Calculated substitution energy, change in volume per atom, density of states near the Fermi level and distance to the site's neighbours: point defects in crystals that contain nickel

12 point defects in crystals that contain nickel, substitution energy, change in volume per atom, density of states near the Fermi level and distance to the site's neighbours. All values calculated with PBE in the unnamed code.

\begin{tabular}{lrrrrrr}
\hline
crystal & crystal structure & defect & substitution energy (eV) & change in volume (\%) & DOS within 0.4 eV of the Fermi level (states/eV per atom) & mean distance to neighbours (Å) \\
\hline
NiPd5 & P-3m1 & Li-doped, cell of 24 atoms & -1.18 & -0.8 & 1.38 & 2.77 \\
Zr2Ni & I4/mcm & Ti-doped, cell of 24 atoms & 0.24 & -1.1 & 1.20 & 3.12 \\
CoNi3O4 & Cmmm & Fe-doped, cell of 32 atoms & -0.84 & 0.3 & 0.76 & 2.11 \\
Co2NiS4 & I4\_1/amd & Pb-doped, cell of 28 atoms & 2.61 & 6.2 & 0.64 & 2.62 \\
V3Co2NiSi3 & P3m1 & Pd-doped, cell of 36 atoms & 0.65 & 1.5 & 0.54 & 2.50 \\
Al3CoNiPt & C2/m & Ir-doped, cell of 24 atoms & 0.13 & -0.6 & 0.51 & 2.73 \\
GaNi & CsCl type & Li-doped, cell of 32 atoms & 0.12 & 0.6 & 0.46 & 2.57 \\
Ni4Si3Ge & Pm & Co-doped, cell of 32 atoms & 1.84 & -0.2 & 0.38 & 2.51 \\
Ni3PtSi2Ge2 & Amm2 & Al-doped, cell of 32 atoms & 1.71 & 2.5 & 0.36 & 2.69 \\
NiPtSi2 & Pmn2\_1 & Co-doped, cell of 32 atoms & -0.20 & -0.3 & 0.29 & 2.58 \\
Al3NiCu2 & P2/m & Fe-doped, cell of 24 atoms & 0.47 & -0.2 & 0.29 & 2.52 \\
Co3Ni2Si10 & C2/m & Au-doped, cell of 30 atoms & 2.14 & 3.5 & 0.22 & 2.53 \\
\hline
\end{tabular}

The highest substitution energy belongs to Pb-doped Co2NiS4, at 2.61 eV. The lowest belongs to Li-doped NiPd5, at -1.18 eV. Change in volume per atom and substitution energy tend to rise together: where change in volume per atom is larger, substitution energy is mostly higher. Compare Fe-doped CoNi3O4 and Ti-doped Zr2Ni: change in volume per atom 0.3 % against -1.1 %, substitution energy -0.84 eV against 0.24 eV. Here the larger change in volume per atom comes with a substitution energy that is lower. The defects are neutral. Energies refer to atoms exchanged with the pure elements.